For 11 crystals of space group Pmm2 we have calculated the formation energy, minimum direct gap, lattice parameter c and shear modulus with r2SCAN, using VASP, and the results are collected in the following table.

```
crystal     formation energy (eV/atom)  minimum direct gap (eV)  c (Å)  shear modulus (GPa)
In4As3P                        -0.3852                     0.29   6.05                   30
Mg3AsP                         -0.7265                     1.74   6.20                   34
Al4As3P                        -0.6570                     1.76   5.62                   47
GaInAsP                        -0.4025                     0.72   5.82                   40
Ga4SbAs3                       -0.3768                     0.44   5.77                   44
In4SbAsP2                      -0.3101                     0.16   6.11                   29
Ga4Sb3P                        -0.2587                     0.33   5.94                   39
AlGaIn2Sb4                     -0.2282                     0.44   6.37                   27
Al4SbAs3                       -0.5132                     1.20   5.80                   41
Al4Sb3P                        -0.3343                     0.97   5.98                   36
Al4SbAs2P                      -0.5348                     1.08   5.73                   43
```

Of all the crystals in the table, Al4As3P has the highest shear modulus, 47 GPa, and AlGaIn2Sb4 the lowest, 27 GPa. As a broad tendency, the crystals with the higher shear modulus are those with the smaller lattice parameter c, but the tendency admits exceptions. One departure from the rule is found in Mg3AsP, whose shear modulus of 34 GPa is higher than the 30 GPa of In4As3P, while its lattice parameter c of 6.20 Å is larger than the 6.05 Å of In4As3P.